The following table holds results for 7 films with (100) faces, namely their surface energy and mean nearest-neighbour distance. These were computed with PET-OMat-S in UPET.

| crystal | crystal structure | film | surface energy (J/m²) | mean nearest-neighbour distance (Å) |
|---|---|---|---|---|
| NaZnSb(100) | P4/nmm | 6.6 Å | 0.3 | 2.848 |
| Hf3Ge2(100) | P4/mbm | 14.2 Å | 2.1 | 2.703 |
| TaMo(100) | Cmmm | 6.4 Å | 3.1 | 2.650 |
| TiMo(100) | Cmmm | 4.8 Å | 2.3 | 2.565 |
| Ga3Co(100) | P4_2/mnm | 9.4 Å | 1.4 | 2.397 |
| WSnO4(100) | Cmmm | 3.4 Å | 1.7 | 2.057 |
| Ti3Cr2N5(100) | C2/m | 16.7 Å | 2.0 | 2.011 |

Looking at the surface energy column, TaMo(100) comes out on top with 3.1 J/m² and NaZnSb(100) at the bottom with 0.3 J/m². For these crystals, the mean nearest-neighbour distance does not follow the surface energy in any clear way.